Crystals of three elements: mean nearest-neighbour distance, formation energy, lattice thermal conductivity at 300 K and density

For 13 crystals of three elements, we calculated mean nearest-neighbour distance, formation energy, lattice thermal conductivity at 300 K and density with PET-MAD-S 1.6, using UPET. The results are given in the following table.

| crystal | structure | mean nearest-neighbour distance (Å) | formation energy (eV/atom) | lattice thermal conductivity at 300 K (W/(m K)) | density (g/cm³) |
|---|---|---|---|---|---|
| BaMg2Sb2 | P-3m1 | 3.0256 | -0.9817 | 5.78 | 4.39 |
| CaCd2P2 | P-3m1 | 2.6938 | -0.7251 | 3.48 | 4.84 |
| In4SbAs3 | Amm2 | 2.6647 | -0.3243 | 11.72 | 5.58 |
| AlGa3Sb4 | Amm2 | 2.6611 | -0.2407 | 37.66 | 5.16 |
| InCuSe2 | I-42d | 2.4728 | -0.5544 | 6.15 | 5.68 |
| GaCuSe2 | I-42d | 2.4171 | -0.5783 | 6.29 | 5.52 |
| Zn4Se3S | P-43m | 2.3954 | -0.9035 | 18.61 | 5.02 |
| Ga4AsP3 | P-4m2 | 2.3763 | -0.4960 | 40.11 | 4.45 |
| AlGa2P3 | P3m1 | 2.3610 | -0.5939 | 49.78 | 3.53 |
| Zn5Cd2S7 | R3m | 2.3569 | -0.9412 | 8.54 | 4.35 |
| MgZn3S4 | I-42m | 2.3502 | -1.1777 | 20.66 | 3.56 |
| ScInN2 | R3m | 2.1195 | -0.9864 | 62.51 | 5.17 |
| ScAl3N4 | P3m1 | 1.9109 | -1.6485 | 89.37 | 3.32 |

Among these crystals, ScAl3N4 has the highest lattice thermal conductivity at 300 K (89.37 W/(m K)), while CaCd2P2 has the lowest (3.48 W/(m K)). When the crystals are compared pairwise, the one with the larger mean nearest-neighbour distance mostly has the lower lattice thermal conductivity at 300 K. Against this trend, AlGa3Sb4 has a larger mean nearest-neighbour distance than Zn5Cd2S7 (2.6611 Å versus 2.3569 Å), and still the lattice thermal conductivity at 300 K of AlGa3Sb4 is higher: 37.66 W/(m K) against 8.54 W/(m K). Among the entries, 3 contain aluminium. Their mean lattice thermal conductivity at 300 K is 58.94 W/(m K), compared with 18.38 W/(m K) for the rest. AlGa2P3 and Zn5Cd2S7 have nearly the same mean nearest-neighbour distance (2.3610 Å and 2.3569 Å), but their lattice thermal conductivity at 300 K differs clearly: 49.78 W/(m K) against 8.54 W/(m K).